Calculated defect formation energy, maximum shift of a host atom and outward shift of the neighbours are given for 9 point defects in crystals that contain sulfur, using PET-OMat-S+D3(BJ) as implemented in UPET 0.3.1.

```
crystal    crystal structure                                                                  defect  defect formation energy (eV)  max. shift of a host atom (Å)  mean outward shift of neighbours (Å)
Ti2Ge2SeS               P4mm        Ge-on-Ti antisite (next to 4 Ge, 1 S and 4 Se), cell of 24 atoms                          3.64                           0.09                                  0.05
Cd6Se5S                 P3m1                        S-on-Se antisite (site 4 of 5), cell of 36 atoms                         -0.25                           0.10                                 -0.09
Mo2SeS3                P-3m1                               S vacancy (site 1 of 3), cell of 35 atoms                          3.42                           0.11                                  0.02
WMoSe2S2               P-6m2                                       S-on-W antisite, cell of 24 atoms                          4.21                           0.12                                  0.06
MoSeS                  P-3m1                                     Se-on-Mo antisite, cell of 24 atoms                          5.14                           0.18                                  0.11
PtSn2S6                P-3m1                                      S-on-Sn antisite, cell of 36 atoms                          2.73                           0.22                                 -0.08
WSeS                      Cm                      W vacancy (next to 1 S and 5 Se), cell of 23 atoms                          4.70                           0.28                                 -0.05
Ga2SeS                P6_3mc  Se vacancy, −1.5% biaxial strain in the (0001) plane, cell of 31 atoms                          2.39                           0.29                                 -0.27
ZnS                 P4_2/mnm                                             S vacancy, cell of 31 atoms                          3.56                           0.71                                 -0.25
```

The data show a tendency for defect formation energy to be higher where outward shift of the neighbours is larger. An exception is the Ge-on-Ti antisite in Ti2Ge2SeS, whose outward shift of the neighbours of 0.05 Å exceeds that of the W vacancy in WSeS (-0.05 Å), yet whose defect formation energy (3.64 eV) is lower than that of the W vacancy in WSeS (4.70 eV).

A further exception is the S-on-Sn antisite in PtSn2S6: its outward shift of the neighbours of -0.08 Å is larger than the -0.25 Å of the S vacancy in ZnS, yet its defect formation energy of 2.73 eV is lower than that of the S vacancy in ZnS (3.56 eV). Outward shifts of the neighbours range from -0.27 Å for the Se vacancy in Ga2SeS to 0.11 Å for the Se-on-Mo antisite in MoSeS.